## Table of volume per atom and net spin moment per atom for crystals of four elements

Here are 16 crystals of four elements with their volume per atom and net spin moment per atom. The values come from PBE+U calculations run in VASP.

```
crystal      structure  volume per atom (Å³)  net moment per atom (μB)
LiAlCoF6         P-31c                 10.49                     0.000
LiCoP2O7            P1                 10.64                     0.000
Ta2VCrO8          Cmmm                 11.41                     0.000
ScV3FeO8        Cmc2_1                 11.53                     0.154
Ca2NbNiO6       P2_1/m                 11.95                     0.100
Al2Co2Bi2O9       Pbam                 12.16                     0.000
Ca3MnSi2O8        C2/c                 12.66                     0.357
Ca3CrPtO6         C2/c                 12.85                     0.364
VAg2SiO5        P4/nmm                 13.05                     0.111
SrNb2Ni2O9        Aea2                 14.90                     0.429
RbTaFe2O6         Imm2                 15.02                     0.000
KTi2VF10          Fdd2                 15.67                     0.286
KSrMnO3           Cmce                 16.83                     0.000
Cs2VCuF6          R-3m                 16.95                     0.000
Cs2Rb2Mn2O5       C2/c                 22.57                     0.727
Gd2Tl2Bi3Sb     P6/mmm                 31.75                     0.000
```

The largest volume per atom belongs to Gd2Tl2Bi3Sb (31.75 Å³), the smallest to LiAlCoF6 (10.49 Å³). Net spin moment per atom and volume per atom show no clear connection in this set of crystals. SrNb2Ni2O9 and RbTaFe2O6 are close in volume per atom, 14.90 Å³ against 15.02 Å³. In net spin moment per atom they sit well apart, 0.429 μB against 0.000 μB.